We start with 7 point defects in crystals that contain aluminium. Their change in volume per atom and distance to the site's neighbours were calculated with PET-MAD-S 1.6 in UPET, and the table shows the results.

```
crystal	crystal structure	defect	change in volume (%)	mean distance to neighbours (Å)
Sc3AlC	Pm-3m	12.5% Ga	-0.4	3.1686
Al5GaAsP5	Cm	10% S	-0.2	2.4303
AlGa3SbAs3	Pmm2	Si-doped, cell of 32 atoms	-0.2	2.4082
TiTaAlC	P-3m1	Zn-doped, cell of 32 atoms	-0.1	2.9665
Al3Ga3Sb4As2	Cm	25% Sn	0.1	2.6252
AlW2N	P6_3/mmc	B-doped, cell of 32 atoms	0.8	2.1696
Ti5Al2C3	R-3m	20% Nb	1.5	2.2417
```

If you sort the table by distance to the site's neighbours, you will find that a larger distance to the site's neighbours generally means a smaller change in volume per atom. One exception is worth pointing out: Al3Ga3Sb4As2 with 25% Sn has a larger distance to the site's neighbours than Si-doped AlGa3SbAs3 (2.6252 Å against 2.4082 Å), but its change in volume per atom is larger, 0.1 % compared with -0.2 %. The change in volume per atom ranges from -0.4 % for Sc3AlC with 12.5% Ga up to 1.5 % for Ti5Al2C3 with 20% Nb.